For 15 crystals that contain gallium, the minimum direct gaps were calculated with PBE. The calculations were done in GPAW. The table shows the results. The structures used here come from an earlier relaxation with PBE+D3(BJ). Unlike the other values, the mean atomic mass is not a result of the calculations. It is taken from the formula. Calculations of this kind do not show whether all of these crystals can be made. Some of them exist only on paper.

```
crystal,structure,mean atomic mass (u),minimum direct gap (eV)
GaInSeS,R3m,74,0.77
LiGaH4O4,P2/m,14,3.42
GaSe,R3m,74,0.81
GaS,R3m,51,1.64
GaIn3Se3S,P3m1,85,0.40
Ga2TeSe,R3m,87,0.30
Ga2In2TeSe3,Cm,92,0.33
GaS,P6_3/mmc,51,1.68
GaAgCl4,C2/m,53,1.98
GaAgH4O4,P2/m,25,1.04
GaCuCl4,C2/m,46,0.78
Ga4Te2SeS,Pm,81,0.60
LiGaCl4,C2/m,36,3.23
GaInSeS,P-3m1,74,0.64
Ga2InSe2S,Cm,74,0.79
```

The largest minimum direct gap in the table belongs to LiGaH4O4 (3.42 eV). The smallest minimum direct gap belongs to Ga2TeSe (0.30 eV). Crystals with a larger minimum direct gap tend to have a lower mean atomic mass. This is a general trend and not a strict rule. The trend does not hold for GaAgCl4 and GaAgH4O4. GaAgCl4 has a minimum direct gap of 1.98 eV, while GaAgH4O4 has 1.04 eV. However, GaAgCl4 has a mean atomic mass of 53 u, which is higher than the 25 u of GaAgH4O4. I split the table into two groups. The 8 crystals that contain selenium have a mean minimum direct gap of 0.58 eV. For the rest, the mean is 1.97 eV.